Worked example with crystals that contain manganese: volume per atom, maximum atomic spin moment and density

Below you will find 11 crystals that contain manganese. Their volume per atom, maximum atomic spin moment and density were calculated with PBE+D3(BJ), and GPAW was the program used. These results do not tell us which of the crystals can be made. Some of them have only ever existed on paper.

```
crystal            volume per atom (Å³)  max. spin moment of an atom (μB)  density (g/cm³)
NbMnS4 (P-6m2)                    17.09                             1.239              4.5
NbMnW2S8 (P3m1)                   17.26                             1.252              6.2
Mn4Te3Se (P4mm)                   20.30                             1.629              7.0
MnCo2O6 (C2/m)                    10.35                             2.658              4.8
Mn5SbO12 (C2/m)                   11.34                             2.848              4.8
MgMnPCl (R3m)                     18.88                             3.741              3.2
Mn2Sb2Te5 (P-3m1)                 27.29                             3.994              6.7
MnZnPCl (R3m)                     22.19                             4.136              3.5
MnI2 (P4/mmm)                     42.44                             4.162              4.0
MnCdAsCl (P-6m2)                  24.58                             4.281              4.7
MnCl2 (P4_2/nmc)                  25.59                             4.302              2.7
```

Next, compare maximum atomic spin moment and volume per atom. In this table, a larger maximum atomic spin moment usually goes along with a larger volume per atom. Looking closely, MnCo2O6 and NbMnS4 do not fit the pattern. The maximum atomic spin moment is 2.658 μB for MnCo2O6 and 1.239 μB for NbMnS4, while the volume per atom is 10.35 Å³ for MnCo2O6 and 17.09 Å³ for NbMnS4, so the volume per atom of MnCo2O6 is smaller. Compare MnZnPCl and MnI2: their maximum atomic spin moment is nearly the same (4.136 μB and 4.162 μB), but their volume per atom differs clearly (22.19 Å³ and 42.44 Å³). Among these crystals, MnCl2 has the largest maximum atomic spin moment (4.302 μB). The smallest value, 1.239 μB, is found for NbMnS4.